Calculated volume per atom, shear modulus, Debye temperature and longitudinal speed of sound of crystals of space group Pnnm

MACE 0.3.16 calculations with MACE-MPA-0 gave the volume per atom, shear modulus, Debye temperature and longitudinal speed of sound of the 12 crystals of space group Pnnm tabulated below.

```
crystal   volume per atom (Å³)  shear modulus (GPa)  elastic Debye temperature (K)  longitudinal speed of sound (km/s)
Mg3B2Se6                 22.03                   21                          276.5                                4.36
LaAuS2                   25.82                   15                          172.2                                3.19
LaAuO2                   17.44                   28                          231.4                                3.54
CuAuSn2                  21.68                   20                          175.0                                3.25
MgNb2S4                  18.04                   56                          447.5                                6.07
InTe                     33.90                   10                          133.1                                2.33
MgSi2B2                  13.34                   50                          619.9                                8.44
LaAuSe2                  28.85                   13                          149.1                                2.87
Mg3B2S6                  18.37                   27                          425.6                                6.35
MgGe2B2                  14.83                   41                          419.5                                5.78
InSe                     28.76                   11                          154.9                                2.56
Co2C                      9.15                   64                          456.6                                5.67
```

Of these crystals, InTe has the largest volume per atom, at 33.90 Å³, and Co2C the smallest volume per atom, at 9.15 Å³. Crystals with a larger volume per atom mostly have a lower shear modulus. Against this, MgNb2S4 has a larger volume per atom than MgGe2B2 (18.04 Å³ against 14.83 Å³) but a higher shear modulus (56 GPa against 41 GPa). Series with one element going down a group: LaAuO2 17.44 Å³, LaAuS2 25.82 Å³, LaAuSe2 28.85 Å³. The volume per atom rises throughout.